For 14 crystals of space group P2/m, the Debye temperature, maximum zone-centre phonon frequency without LO shift and bulk modulus listed in the table are results of calculations carried out with UPET at the PET-MAD-S 1.6 level.

```json
[
  {"crystal": "Pb2SeS", "elastic Debye temperature (K)": 196, "max. phonon at Γ, no LO shift (cm⁻¹)": 200.9, "bulk modulus (GPa)": 52},
  {"crystal": "W3Mo5", "elastic Debye temperature (K)": 363, "max. phonon at Γ, no LO shift (cm⁻¹)": 224.7, "bulk modulus (GPa)": 204},
  {"crystal": "TiTaMo2", "elastic Debye temperature (K)": 298, "max. phonon at Γ, no LO shift (cm⁻¹)": 248.8, "bulk modulus (GPa)": 160},
  {"crystal": "CaZn2AsP", "elastic Debye temperature (K)": 294, "max. phonon at Γ, no LO shift (cm⁻¹)": 286.7, "bulk modulus (GPa)": 58},
  {"crystal": "RuOsAs4", "elastic Debye temperature (K)": 453, "max. phonon at Γ, no LO shift (cm⁻¹)": 312.8, "bulk modulus (GPa)": 154},
  {"crystal": "CuAu3Si4", "elastic Debye temperature (K)": 228, "max. phonon at Γ, no LO shift (cm⁻¹)": 315.7, "bulk modulus (GPa)": 122},
  {"crystal": "Na2LiSb3S6", "elastic Debye temperature (K)": 344, "max. phonon at Γ, no LO shift (cm⁻¹)": 341.1, "bulk modulus (GPa)": 61},
  {"crystal": "Ti2NbSi2Ge", "elastic Debye temperature (K)": 399, "max. phonon at Γ, no LO shift (cm⁻¹)": 374.1, "bulk modulus (GPa)": 126},
  {"crystal": "Na2LiSc3S6", "elastic Debye temperature (K)": 537, "max. phonon at Γ, no LO shift (cm⁻¹)": 411.8, "bulk modulus (GPa)": 77},
  {"crystal": "YSc2InN4", "elastic Debye temperature (K)": 647, "max. phonon at Γ, no LO shift (cm⁻¹)": 620.6, "bulk modulus (GPa)": 176},
  {"crystal": "Y2ScGaN4", "elastic Debye temperature (K)": 584, "max. phonon at Γ, no LO shift (cm⁻¹)": 623.9, "bulk modulus (GPa)": 171},
  {"crystal": "YSc4AlN6", "elastic Debye temperature (K)": 816, "max. phonon at Γ, no LO shift (cm⁻¹)": 701.0, "bulk modulus (GPa)": 191},
  {"crystal": "TiNbRu2O8", "elastic Debye temperature (K)": 563, "max. phonon at Γ, no LO shift (cm⁻¹)": 712.7, "bulk modulus (GPa)": 218},
  {"crystal": "TiCrRu2O8", "elastic Debye temperature (K)": 697, "max. phonon at Γ, no LO shift (cm⁻¹)": 773.8, "bulk modulus (GPa)": 244}
]
```

The highest Debye temperature in the set belongs to YSc4AlN6 (816 K), and the lowest to Pb2SeS (196 K). On the whole, the maximum zone-centre phonon frequency without LO shift and the Debye temperature rise together: where the maximum zone-centre phonon frequency without LO shift is higher, the Debye temperature is usually higher too. A counterexample is provided by CuAu3Si4, whose maximum zone-centre phonon frequency without LO shift is higher than that of W3Mo5 (315.7 cm⁻¹ against 224.7 cm⁻¹) while its Debye temperature is lower (228 K against 363 K). A similar exception appears for Na2LiSb3S6 and RuOsAs4. Here Na2LiSb3S6 shows the higher maximum zone-centre phonon frequency without LO shift (341.1 cm⁻¹ versus 312.8 cm⁻¹), and yet the Debye temperature of Na2LiSb3S6, 344 K, is lower than the 453 K obtained for RuOsAs4. The comparison of YSc4AlN6 and TiNbRu2O8 is instructive: their maximum zone-centre phonon frequencies without LO shift, 701.0 cm⁻¹ and 712.7 cm⁻¹, nearly coincide, yet their Debye temperatures of 816 K and 563 K are clearly apart.